The table below lists the distance to the site's neighbours and change in volume per atom of 6 point defects in crystals that contain aluminium, all calculated with MACE-MPA-0 in MACE.

| crystal | crystal structure | defect | mean distance to neighbours (Å) | change in volume (%) |
|---|---|---|---|---|
| Ti2AlCu | Cmmm | 12.5% Zr | 2.857 | 2.52 |
| AlAs | zinc blende | 6.25% Bi | 2.710 | 1.76 |
| CaLaAlO4 | I4mm | Ge-doped, cell of 35 atoms | 1.890 | 0.92 |
| Ga3AlN4 | P3m1 | O-doped, cell of 32 atoms | 2.058 | 0.84 |
| Al4SbP3 | R3m | Ge-doped, cell of 32 atoms | 2.481 | 0.64 |
| AlPt3 | P4/mbm | Cu-doped, cell of 32 atoms | 2.810 | -0.62 |

No clear connection between the change in volume per atom and the distance to the site's neighbours can be read from these values. The distance to the site's neighbours is largest for Ti2AlCu with 12.5% Zr, at 2.857 Å, and smallest for Ge-doped CaLaAlO4, at 1.890 Å.